For this exercise we took 11 point defects in crystals that contain yttrium and calculated their substitution energy, density of states near the Fermi level and distance to the site's neighbours with PBEsol, using the unnamed plane-wave code. The results are in the table.

| crystal | crystal structure | defect | substitution energy (eV) | DOS within 0.4 eV of the Fermi level (states/eV per atom) | mean distance to neighbours (Å) |
|---|---|---|---|---|---|
| Y2CS | R-3m | N-doped, cell of 28 atoms | -2.973 | 0.112 | 2.496 |
| Y2Al3SiSn | Cm | As-doped, cell of 28 atoms | -0.922 | 0.288 | 2.857 |
| YGe3 | Cmcm | Lu-doped, cell of 32 atoms | 0.287 | 0.328 | 2.969 |
| YGa3Pt | I-4m2 | Zn-doped, cell of 25 atoms | 0.388 | 0.424 | 2.480 |
| YSi3 | I4/mmm | Sn-doped, cell of 32 atoms | 0.638 | 0.383 | 2.722 |
| YRu2Si2 | I4/mmm | Hf-doped, cell of 25 atoms | 0.918 | 0.469 | 3.169 |
| YNbN2 | P6_3/mmc | V-doped, cell of 32 atoms | 1.192 | 0.045 | 2.198 |
| Y4HfN5 | I4/m | P-doped, cell of 30 atoms | 2.300 | 0.142 | 2.550 |
| YB6 | Pm-3m | Ga-doped, cell of 28 atoms | 3.290 | 0.128 | 2.004 |
| Y2BiO2 | I4/mmm | N-doped, −0.75% biaxial strain in the (001) plane, cell of 25 atoms | 4.095 | 0.138 | 2.157 |
| YB4 | P4/mbm | Al-doped, cell of 40 atoms | 5.256 | 0.127 | 1.953 |

The highest density of states near the Fermi level in the table belonged to Hf-doped YRu2Si2, with 0.469 states/eV per atom, and the lowest to V-doped YNbN2, with 0.045 states/eV per atom. Next we compared the density of states near the Fermi level with the distance to the site's neighbours. Crystals with a higher density of states near the Fermi level mostly had a larger distance to the site's neighbours as well, though not in every case. Not all crystals followed this. Compared with As-doped Y2Al3SiSn, Zn-doped YGa3Pt had a higher density of states near the Fermi level, 0.424 states/eV per atom against 0.288 states/eV per atom, and still a smaller distance to the site's neighbours, 2.480 Å against 2.857 Å. Likewise, N-doped Y2BiO2 had a higher density of states near the Fermi level than N-doped Y2CS (0.138 states/eV per atom versus 0.112 states/eV per atom). Its distance to the site's neighbours, however, was smaller: we obtained 2.157 Å for N-doped Y2BiO2 and 2.496 Å for N-doped Y2CS. The 3 crystals that contain silicon had a mean density of states near the Fermi level of 0.380 states/eV per atom. For the other crystals the mean was 0.180 states/eV per atom.